Electron affinity and band gap across a set of films that contain hydrogen

We calculated the electron affinity and band gap of 7 films that contain hydrogen with HSE06, running the calculations in VASP. The table gathers the results. The geometry of each crystal comes from an earlier relaxation with PBEsol, a separate method.

```
crystal       crystal structure                              film  electron affinity (eV)  band gap (eV)
SiGe2H(001)                   –  10 Å, H-capped, H at the surface                    3.31           1.65
KHS(110)                 P2_1/m                             9.5 Å                    1.13           4.24
Ba2PtH6(110)               Cmce                             5.4 Å                    1.36           2.94
SiGe3H(010)                   –  13 Å, H-capped, H at the surface                    3.60           1.06
CaHF(110)          half-Heusler                            11.5 Å                    0.89           4.79
Rb2CaH4(001)                  –            15 Å, H at the surface                    0.72           4.04
AlH3(11-20)                R-3c                             4.4 Å                    2.97           4.16
```

The largest band gap belongs to CaHF(110) (4.79 eV), the smallest to SiGe3H(010) (1.06 eV). In this table, band gap and electron affinity tend to pull against each other, with a larger band gap in most cases pairing with a smaller electron affinity.

The trend breaks for KHS(110) and Rb2CaH4(001): KHS(110) has a larger band gap (4.24 eV, against 4.04 eV for Rb2CaH4(001)), but the electron affinity of KHS(110) is larger, at 1.13 eV against 0.72 eV. Compare KHS(110) and AlH3(11-20). Their band gap is almost identical (4.24 eV and 4.16 eV), while their electron affinity differs clearly (1.13 eV and 2.97 eV).